**Calculated ionisation energy, electron affinity and minimum direct gap of films with (11-20) faces that contain phosphorus**

The table below contains 15 films with (11-20) faces that contain phosphorus, together with their ionisation energy, electron affinity and minimum direct gap as calculated in CP2K with PBE. All calculations use crystal structures that had previously been relaxed with PBEsol.

\begin{tabular}{lrrrrr}
\hline
crystal & crystal structure & film & ionisation energy (eV) & electron affinity (eV) & minimum direct gap (eV) \\
\hline
K4HgP2(11-20) & R-3m & 11.2 Å & 2.7 & 2.041 & 0.642 \\
CaCuP(11-20) & P6\_3/mmc & 4.0 Å & 3.8 & 2.896 & 1.043 \\
Lu2BiP(11-20) & R-3m & 4.0 Å & 4.4 & 3.672 & 0.968 \\
Ga2AsP(11-20) & P3m1 & 3.9 Å & 5.7 & 3.801 & 1.885 \\
Al3Ga2As3P2(11-20) & R3m & 4.0 Å & 5.7 & 3.824 & 2.092 \\
Al4GaSb2P3(11-20) & R3m & 4.1 Å & 5.6 & 3.888 & 1.829 \\
Al2AsP(11-20) & P3m1 & 11.8 Å & 5.5 & 3.935 & 1.655 \\
AlBP2(11-20) & R3m & 3.5 Å & 5.7 & 4.112 & 1.626 \\
Al2InAsP2(11-20) & P3m1 & 8.0 Å & 5.5 & 4.235 & 1.454 \\
AlGaInP3(11-20) & P3m1 & 9.9 Å & 5.4 & 4.343 & 1.322 \\
GaAlP2(11-20) & R3m & 11.6 Å & 5.6 & 4.456 & 1.691 \\
In3AsPN(11-20) & P3m1 & 6.0 Å & 5.0 & 4.485 & 0.712 \\
In2AsP(11-20) & R3m & 6.3 Å & 5.1 & 4.590 & 0.840 \\
B2PN(11-20) & R3m & 8.7 Å & 4.8 & 4.593 & 0.975 \\
Al3As2P(11-20) & P3m1 & 5.9 Å & 5.5 & 5.220 & 0.382 \\
\hline
\end{tabular}

Of all crystals listed, Al3Ga2As3P2(11-20) has the largest minimum direct gap (2.092 eV), while Al3As2P(11-20) has the smallest (0.382 eV). The table shows a tendency for the minimum direct gap to be larger in crystals whose ionisation energy is higher. An exception is found in Al3As2P(11-20) and CaCuP(11-20): although the ionisation energy of Al3As2P(11-20) is higher (5.5 eV against 3.8 eV), its minimum direct gap is smaller than that of CaCuP(11-20) (0.382 eV against 1.043 eV).